### Crystals of four elements: effective electron mass and band gap

Calculated effective electron mass and band gap of 15 crystals of four elements. Method mBJ, program VASP. The structures used had been relaxed with HSE06. Mean atomic mass: from the formula, not from the calculations.

```
crystal     structure  electron mass (mₑ)  mean atomic mass (u)  band gap (eV)
Al4Sb2AsP          Cm                0.40                 57.17           1.51
MgBe3Ge4P8         C2                0.58                 36.85           1.73
Ga4SiGeS2         I-4                0.15                 55.47           1.88
YAl2Cu3O6        C2/m                0.75                 35.79           2.14
BaTaNO2          P4mm                0.63                 72.86           2.48
SrTaNO2          P4mm                0.62                 62.91           2.71
InGaZnO4          R3m                0.33                 44.85           2.94
CaSn2PbO6      P4/mmm                0.30                 58.07           3.14
CaTaNO2          P4mm                0.72                 53.41           3.37
BaSrZn2O4        Amm2                0.45                 52.46           3.89
Mg3ZnC4N8        R-3m                0.72                 18.65           4.07
LaY2Sc3O9          Cm                1.44                 39.71           4.53
Ba2TaAlO6       Fm-3m                1.07                 57.86           4.81
LaLu3Y2O9          Cm                2.09                 65.71           4.93
LuScAs2O8       I-4m2                0.89                 41.48           5.18
```

- The largest band gap belongs to LuScAs2O8 at 5.18 eV, the smallest band gap to Al4Sb2AsP at 1.51 eV.
- Crystals with a larger effective electron mass mostly have a larger band gap.
- For YAl2Cu3O6 the effective electron mass is larger than for BaSrZn2O4 (0.75 mₑ, 0.45 mₑ), but the band gap is smaller (2.14 eV, 3.89 eV).
- The tendency also fails for MgBe3Ge4P8 and CaSn2PbO6: with a larger effective electron mass than CaSn2PbO6 (0.58 mₑ against 0.30 mₑ), MgBe3Ge4P8 still has a smaller band gap (1.73 eV against 3.14 eV).